## Minimum direct gap, surface energy and mean nearest-neighbour distance for a set of films with (100) faces

The table below lists the minimum direct gap, surface energy and mean nearest-neighbour distance of 10 films with (100) faces, all calculated with PBEsol in VASP.

```json
[
  {"crystal": "Sc3AlN4(100)", "crystal structure": "I4/mmm", "film": "6.6 Å", "minimum direct gap (eV)": 0.50, "surface energy (J/m²)": 1.3, "mean nearest-neighbour distance (Å)": 2.108},
  {"crystal": "KCuS2(100)", "crystal structure": "Cmcm", "film": "10.8 Å", "minimum direct gap (eV)": 0.51, "surface energy (J/m²)": 0.2, "mean nearest-neighbour distance (Å)": 2.408},
  {"crystal": "AlIn2Cu3O6(100)", "crystal structure": "C2/m", "film": "15.2 Å", "minimum direct gap (eV)": 0.69, "surface energy (J/m²)": 1.2, "mean nearest-neighbour distance (Å)": 1.887},
  {"crystal": "In3SbP2(100)", "crystal structure": "I-4m2", "film": "4.3 Å", "minimum direct gap (eV)": 1.01, "surface energy (J/m²)": 0.5, "mean nearest-neighbour distance (Å)": 2.537},
  {"crystal": "GaIn4As4P(100)", "crystal structure": "I-4m2", "film": "4.2 Å", "minimum direct gap (eV)": 1.17, "surface energy (J/m²)": 0.5, "mean nearest-neighbour distance (Å)": 2.513},
  {"crystal": "InAlN2(100)", "crystal structure": "Pna2_1", "film": "11.4 Å", "minimum direct gap (eV)": 1.17, "surface energy (J/m²)": 1.8, "mean nearest-neighbour distance (Å)": 1.910},
  {"crystal": "Ga3As2P(100)", "crystal structure": "Imm2", "film": "3.9 Å", "minimum direct gap (eV)": 1.76, "surface energy (J/m²)": 0.6, "mean nearest-neighbour distance (Å)": 2.336},
  {"crystal": "Zn3TeSeS(100)", "crystal structure": "Imm2", "film": "4.0 Å", "minimum direct gap (eV)": 1.91, "surface energy (J/m²)": 0.3, "mean nearest-neighbour distance (Å)": 2.339},
  {"crystal": "ScInO3(100)", "crystal structure": "C2/m", "film": "11.5 Å", "minimum direct gap (eV)": 2.16, "surface energy (J/m²)": 1.0, "mean nearest-neighbour distance (Å)": 2.048},
  {"crystal": "ZrHfO4(100)", "crystal structure": "Pmmn", "film": "3.6 Å", "minimum direct gap (eV)": 3.69, "surface energy (J/m²)": 1.0, "mean nearest-neighbour distance (Å)": 1.979}
]
```

There is a tendency, rather than a strict rule, for a higher surface energy to accompany a smaller mean nearest-neighbour distance. One case running against this is Sc3AlN4(100), whose surface energy (1.3 J/m²) exceeds that of ZrHfO4(100) (1.0 J/m²) while its mean nearest-neighbour distance (2.108 Å) is larger than that of ZrHfO4(100) (1.979 Å). The mean surface energy is 1.4 J/m² among the 3 crystals that contain aluminium and 0.6 J/m² among those that do not.